We calculate the bulk modulus and lattice parameter a of 6 crystals with the half-Heusler structure with AM05, using SIESTA 5.4.2, and collect the results in the table below. The mean atomic mass needs no calculation, since the formula fixes it.

```
crystal,mean atomic mass (u),bulk modulus (GPa),a (Å)
LiAlSi,20.67,66.0,5.920
LiAlGe,35.52,60.5,5.988
VCoSi,45.99,204.1,5.367
LiAlSn,50.88,46.5,6.413
NbNiSi,59.89,192.4,5.613
TaNiSi,89.24,207.3,5.604
```

At the top of the range for bulk modulus stands TaNiSi with 207.3 GPa. At the bottom stands LiAlSn with 46.5 GPa. Most crystals that have a higher bulk modulus show a smaller lattice parameter a. One departure is seen for TaNiSi, whose bulk modulus of 207.3 GPa is higher than the 204.1 GPa of VCoSi, while its lattice parameter a of 5.604 Å is larger than the 5.367 Å of VCoSi. Going down a group in the series LiAlSi 66.0 GPa, LiAlGe 60.5 GPa, LiAlSn 46.5 GPa, the bulk modulus decreases at every step.